### Calculated values for zinc-doped crystals: change in volume per atom and distance to the site's neighbours

For 8 zinc-doped crystals, the change in volume per atom and distance to the site's neighbours were computed with GPAW using LDA. The values are collected in the table below.

| crystal | crystal structure | defect | change in volume (%) | mean distance to neighbours (Å) |
|---|---|---|---|---|
| B2SbAs | R3m | Zn-doped, cell of 28 atoms | 3.012 | 2.3631 |
| Al2InN3 | Cmc2_1 | Zn-doped, cell of 24 atoms | 0.885 | 1.9957 |
| NaLi3S2 | Fd-3m | Zn-doped, cell of 24 atoms | −0.088 | 2.6527 |
| GaP | R3m | Zn-doped, +1.6% biaxial strain in the (111) plane, cell of 32 atoms | −0.303 | 2.3518 |
| GaCuSe2 | I-42d | Zn-doped, cell of 32 atoms | −0.467 | 2.4002 |
| Al3BAs4 | R3m | Zn-doped, cell of 32 atoms | −0.712 | 2.3710 |
| AgAuF4 | I4/mcm | Zn-doped, cell of 24 atoms | −4.389 | 2.1553 |
| NaBiF4 | R-3m | Zn-doped, cell of 24 atoms | −5.782 | 2.2525 |

The distance to the site's neighbours ranges from 1.9957 Å for Zn-doped Al2InN3 to 2.6527 Å for Zn-doped NaLi3S2. No clear relation between change in volume per atom and distance to the site's neighbours emerges from this table.